## Data set: electron affinity, band gap and ionisation energy of films that contain silicon

The table below covers 11 films that contain silicon and gives the electron affinity, band gap and ionisation energy of each. HSE06@PBE calculations in GPAW supply every value. Before these calculations, we relax all crystal structures with PBEsol.

\begin{tabular}{lrrrrr}
\hline
crystal & crystal structure & film & electron affinity (eV) & band gap (eV) & ionisation energy (eV) \\
\hline
ZrSiO4(110) & – & 9 Å, O at the surface & 2.7 & 6.4 & 9.107 \\
Al2SiO5(001) & Cmcm & 4.5 Å & 2.1 & 4.5 & 6.595 \\
BaSiN2(001) & Cmce & 11.3 Å & 1.0 & 3.1 & 4.059 \\
Si3Ge2Sn(010) & Imm2 & 4.0 Å, H-capped & 2.9 & 2.2 & 5.133 \\
Si3Ge(11-20) & R3m & 7.8 Å, H-capped & 3.2 & 1.8 & 5.020 \\
HfSiC2(11-20) & P3m1 & 8.3 Å & 2.7 & 1.8 & 4.420 \\
CsRbSiI5Br(010) & Imm2 & 7.9 Å & 4.7 & 1.5 & 6.229 \\
Zn5Si5Te2C5S3(11-20) & – & 8 Å, Te at the surface & 3.5 & 1.5 & 4.999 \\
Zr5Si5Se4O16(001) & – & 13 Å, Se at the surface & 3.6 & 1.4 & 5.020 \\
Si3F(0001) & – & 10 Å, H-capped, F at the surface & 5.3 & 1.3 & 6.639 \\
Si3GeC2(100) & C2 & 5.0 Å & 3.9 & 0.6 & 4.451 \\
\hline
\end{tabular}

The band gap ranges from 0.6 eV for Si3GeC2(100) to 6.4 eV for ZrSiO4(110). The band gap and the electron affinity tend to move in opposite directions: a larger band gap usually comes with a smaller electron affinity. ZrSiO4(110) and BaSiN2(001) run against this tendency: ZrSiO4(110) has the larger band gap (6.4 eV against 3.1 eV), yet its electron affinity is larger (2.7 eV against 1.0 eV).